The table below lists the maximum zone-centre phonon frequency without LO shift and transverse speed of sound of 12 crystals of space group P-3m1, which I calculated with PBEsol in VASP.

```
crystal     max. phonon at Γ, no LO shift (cm⁻¹)  transverse speed of sound (km/s)
Zr2HfCN2                                     599                               4.4
Sc2Ga3InN6                                   655                               4.0
NaLi2LaP2                                    405                               3.6
Ti3Ni2                                       262                               2.4
ZnNiSn2                                      235                               2.2
Mg3Sb2                                       246                               2.2
Pd3Si2                                       302                               2.0
CuPdSn2                                      221                               1.9
Pb3Te2Se                                     130                               1.8
KTlCl2                                       156                               1.4
KTlBr2                                       125                               1.2
KTlI2                                        114                               1.1
```

Of the crystals in the table, Zr2HfCN2 has the highest transverse speed of sound (4.4 km/s) and KTlI2 the lowest (1.1 km/s). In general, the transverse speed of sound is higher where the maximum zone-centre phonon frequency without LO shift is higher, though not in every case. The tendency does not hold for Pd3Si2 and ZnNiSn2. The maximum zone-centre phonon frequency without LO shift of Pd3Si2 is higher (302 cm⁻¹, against 235 cm⁻¹ for ZnNiSn2). Its transverse speed of sound is lower (2.0 km/s, against 2.2 km/s). The transverse speed of sound falls steadily as one element is replaced by the next heavier member of its group (KTlCl2 1.4 km/s, KTlBr2 1.2 km/s, KTlI2 1.1 km/s). Separating the 3 crystals that contain potassium from the rest gives mean transverse speeds of sound of 1.2 km/s and 2.7 km/s, respectively.